## Numerical experiment: density and elastic constant C13 of crystals of four elements

For each of 9 crystals of four elements, the density and elastic constant C13 were calculated with PET-OMat-S in UPET 0.3.1 and entered in the table below.

```
crystal             density (g/cm³)  C13 (GPa)
Sr2ZrHfO6 (P4/mmm)              6.3      74.77
Sr2FePtO6 (P4/mmm)              6.9      94.17
Zr2Co2SbAs (R3m)                7.7      82.25
Al2BSbAs2 (P3m1)                4.2      43.78
TaNbCo9W (R3m)                 11.5     124.44
MnIn2FeO6 (P-6m2)               5.9     107.54
SrGaCuP2 (I-4m2)                4.8      32.42
Al2GaSb2As (P3m1)               4.4      24.94
AlIn2SbP2 (I4mm)                5.1      31.00
```

TaNbCo9W shows the highest elastic constant C13 in the table (124.44 GPa), Al2GaSb2As the lowest (24.94 GPa). On the whole, the elastic constant C13 is higher where the density is higher. Zr2Co2SbAs and MnIn2FeO6 do not fit the pattern. With 7.7 g/cm³, Zr2Co2SbAs has a higher density than MnIn2FeO6 with 5.9 g/cm³, yet the elastic constant C13 of Zr2Co2SbAs (82.25 GPa) is lower than that of MnIn2FeO6 (107.54 GPa). Another exception is found for AlIn2SbP2 and Al2BSbAs2. The density of AlIn2SbP2 (5.1 g/cm³) is higher than that of Al2BSbAs2 (4.2 g/cm³), whereas the elastic constant C13 of AlIn2SbP2, at 31.00 GPa, is lower than the 43.78 GPa obtained for Al2BSbAs2. A mean elastic constant C13 of 33.24 GPa is found for the 3 crystals that contain aluminium, and of 85.93 GPa for the rest.